## Electron affinity, ionisation energy and band gap for a set of films that contain germanium

The electron affinity, ionisation energy and band gap in the following table are calculated values. They were obtained with r2SCAN in GPAW for 8 films that contain germanium. Before these calculations, the structures had been relaxed with another method, PBEsol.

```
crystal         crystal structure                     film  electron affinity (eV)  ionisation energy (eV)  band gap (eV)
SiGe(11-20)              wurtzite          5.8 Å, H-capped                    2.81                     5.3          2.460
Si3Ge(010)                   Imm2          6.4 Å, H-capped                    3.48                     4.8          1.325
SiGe3(100)                  P-4m2         13.9 Å, H-capped                    3.44                     4.5          1.072
GeSn(110)             zinc blende          8.6 Å, H-capped                    3.63                     4.6          0.999
Si2Ge5C(11-20)               P3m1                    3.8 Å                    4.42                     5.2          0.737
GeTe(11-20)                     –  10 Å, Ge at the surface                    4.18                     4.9          0.683
Cu2GeS3(010)                   Cc                   16.7 Å                    4.60                     5.2          0.608
BeGeAs2(11-20)                R3m                    7.6 Å                    4.79                     5.2          0.406
```

Of all crystals in the table, SiGe(11-20) has the largest band gap (2.460 eV), and BeGeAs2(11-20) has the smallest band gap (0.406 eV). If you compare the band gap and the electron affinity column, you will see that a larger band gap mostly goes with a smaller electron affinity.

One exception is Si3Ge(010), whose band gap of 1.325 eV is larger than the 1.072 eV of SiGe3(100), whilst its electron affinity, 3.48 eV, is larger than 3.44 eV. Among the crystals in the table, 4 contain silicon. Their mean band gap is 1.399 eV, compared with 0.674 eV for all others.